For 12 crystals that contain iron, the table lists band gap on the k-point mesh and volume per atom as calculated at the PBE+U level in VASP. Zero stands for any gap under 0.1 eV. The mean atomic mass needs no calculation. I derived it from the formula of each crystal.

| crystal | mean atomic mass (u) | gap on the k-point mesh (eV) | volume per atom (Å³) |
|---|---|---|---|
| Li5Cr5Fe2O12 (C2) | 24.9 | 1.7 | 9.39 |
| V2CrFeO8 (C2/m) | 28.1 | 2.0 | 12.57 |
| V4FeCuO12 (C2) | 28.6 | 0.5 | 14.07 |
| Mg3FeNi8O16 (R3m) | 30.5 | 0.0 | 10.44 |
| Ca4Fe6ReO16 (Fmm2) | 34.7 | 0.7 | 17.51 |
| Zr2FeAgF11 (C2/m) | 37.0 | 3.4 | 15.61 |
| CdFeCuF6 (P-31c) | 38.4 | 0.1 | 13.67 |
| Sr2Fe2GeO7 (P2_1) | 39.3 | 3.0 | 15.45 |
| Ca2FeOsO6 (P2_1/c) | 42.2 | 0.5 | 11.69 |
| Na8Fe2Ag6O9 (P-3) | 43.5 | 0.0 | 15.15 |
| TlFeSiO4 (P2_13) | 50.3 | 3.1 | 18.18 |
| Cs2Rb4Fe2O5 (C2/m) | 61.5 | 1.9 | 24.43 |

- The volume per atom is largest for Cs2Rb4Fe2O5 and smallest for Li5Cr5Fe2O12.
- Where the volume per atom is larger, the mean atomic mass tends to be higher too.
- The tendency does not hold for Ca4Fe6ReO16 and Ca2FeOsO6. Although Ca4Fe6ReO16 has the larger volume per atom, 17.51 Å³ compared with 11.69 Å³, its mean atomic mass of 34.7 u is lower than the 42.2 u of Ca2FeOsO6.
- Another case I noted: the volume per atom of V2CrFeO8 is larger than that of Mg3FeNi8O16 (12.57 Å³ and 10.44 Å³), while its mean atomic mass, at 28.1 u, is lower than the 30.5 u I obtained for Mg3FeNi8O16.